Computed gap between filled and empty levels and defect formation energy of point defects in crystals that contain silicon

VASP calculations with PBEsol give the gap between filled and empty levels and defect formation energy of the 8 point defects in crystals that contain silicon listed here.

```
crystal,crystal structure,defect,gap between filled and empty levels (eV),defect formation energy (eV)
ZrBeSi,Cmcm,"Si vacancy, +0.75% biaxial strain in the (10-10) plane, cell of 23 atoms",0.000,3.813
Si2GeN4,P2_1/m,"Ge-on-Si antisite (site 1 of 2), cell of 28 atoms",3.447,2.479
Si3SnC4,P3m1,"Sn-on-Si antisite (site 1 of 3), cell of 32 atoms",0.937,2.454
Ca3SiO,Imma,"O interstitial, cell of 31 atoms",0.225,-4.013
Si6Ge3Sn2C,P1,"C-on-Ge antisite (next to 1 C), cell of 36 atoms",0.000,2.554
Si2Ge,P3m1,"Si-on-Ge antisite (site 2 of 4), cell of 36 atoms",0.400,0.007
Li2Si2O5,Ccc2,"O vacancy (3-fold site), cell of 35 atoms",4.893,5.721
ZrPtSi,half-Heusler,"Cu interstitial, cell of 25 atoms",0.000,1.371
```

Across the table, the defect formation energy gives little indication of the gap between filled and empty levels. Despite similar defect formation energies, 2.479 eV and 2.454 eV, the gap between filled and empty levels of the Ge-on-Si antisite in Si2GeN4 (3.447 eV) differs clearly from that of the Sn-on-Si antisite in Si3SnC4 (0.937 eV). The defect formation energy ranges from -4.013 eV for the O interstitial in Ca3SiO to 5.721 eV for the O vacancy in Li2Si2O5. Energies are given for neutral defects, referenced to the pure elements for exchanged atoms.